Calculated volume per atom and density for crystals that contain phosphorus

The volume per atom and density given here for 14 crystals that contain phosphorus are results of PBE calculations carried out with VASP 6.6.1.

| crystal | structure | volume per atom (Å³) | density (g/cm³) |
|---|---|---|---|
| Y4P2O3 | P-6m2 | 18.43 | 4.662 |
| SnPbP2 | P2/c | 28.17 | 5.716 |
| Ba2Pd4Si3P | P4mm | 20.17 | 6.713 |
| AlIn3P3N | Amm2 | 22.17 | 4.479 |
| In4P3N | P-43m | 23.51 | 4.998 |
| In3TlAs3P | Amm2 | 29.38 | 5.685 |
| Ti2Tl2AsPSe10 | Cm | 30.56 | 4.755 |
| Nb4AsP3 | C2 | 16.39 | 6.830 |
| CaFeCoP2 | I-4m2 | 14.32 | 5.029 |
| Ga3In4As6P | R3m | 26.66 | 5.111 |
| ScRh6AsP3 | P-6 | 14.68 | 8.537 |
| AlGa2P3 | P-3m1 | 16.93 | 4.239 |
| Ga4In4SbAs5P2 | Fmm2 | 26.59 | 5.061 |
| BaYbPCl | R3m | 30.31 | 5.161 |

Among the crystals listed, the volume per atom is largest for Ti2Tl2AsPSe10 at 30.56 Å³ and smallest for CaFeCoP2 at 14.32 Å³. No systematic connection between the density and the volume per atom can be made out from the values listed. Density is determined by two quantities: the mean atomic mass and the volume per atom. It is their quotient, which is converted from u/Å³ to g/cm³ by multiplication with 1.6605. The density of CaFeCoP2 (5.029 g/cm³) is close to that of Ga4In4SbAs5P2 (5.061 g/cm³), while the volume per atom differs markedly: 14.32 Å³ against 26.59 Å³.